## The longitudinal speed of sound and maximum zone-centre phonon frequency without LO shift of crystals that contain sodium, as calculated

Below, the longitudinal speed of sound and maximum zone-centre phonon frequency without LO shift are listed for 15 crystals that contain sodium. These values were obtained from calculations with SevenNet-0 in SevenNet.

| crystal | structure | longitudinal speed of sound (km/s) | max. phonon at Γ, no LO shift (cm⁻¹) |
|---|---|---|---|
| Na2CrCoO4 | P-3m1 | 5.59 | 505.5 |
| NaAgSn | P6_3/mmc | 3.42 | 217.9 |
| NaInS | P4/mmm | 2.97 | 170.8 |
| Na3AuO | Pm-3m | 3.56 | 328.7 |
| NaLaHf2O6 | P4/mmm | 6.13 | 763.6 |
| RbNa2BiI6 | Fm-3m | 2.96 | 128.0 |
| NaMn2HO5 | Cm | 4.67 | 3572.4 |
| NaLaTi2O6 | P4/mmm | 7.61 | 724.5 |
| NaCuHg | P-6m2 | 2.24 | 142.0 |
| NaFeAsO4 | Pnma | 5.04 | 787.3 |
| Na2FeCoO4 | P-3m1 | 5.79 | 511.4 |
| Ba2NaRuO6 | Fm-3m | 4.69 | 687.9 |
| CsNaPb2F6 | R3 | 2.80 | 349.7 |
| NaMgPt4 | P-6 | 3.54 | 263.4 |
| Na2Sn2O3 | R-3m | 3.38 | 653.4 |

The maximum zone-centre phonon frequency without LO shift is highest for NaMn2HO5 (3572.4 cm⁻¹) and lowest for RbNa2BiI6 (128.0 cm⁻¹). A tendency can be seen for the longitudinal speed of sound to be higher where the maximum zone-centre phonon frequency without LO shift is higher. Against this tendency, NaMn2HO5 has a higher maximum zone-centre phonon frequency without LO shift than Na2FeCoO4 (3572.4 cm⁻¹ against 511.4 cm⁻¹) and still a lower longitudinal speed of sound (4.67 km/s against 5.79 km/s). Likewise, CsNaPb2F6 does not follow the tendency when set beside NaAgSn. At 349.7 cm⁻¹, its maximum zone-centre phonon frequency without LO shift is higher than the 217.9 cm⁻¹ of NaAgSn, while its longitudinal speed of sound (2.80 km/s) is lower than that of NaAgSn (3.42 km/s). For the 9 crystals that contain oxygen, the mean maximum zone-centre phonon frequency without LO shift is 948.3 cm⁻¹. For the remaining ones, it is 212.0 cm⁻¹.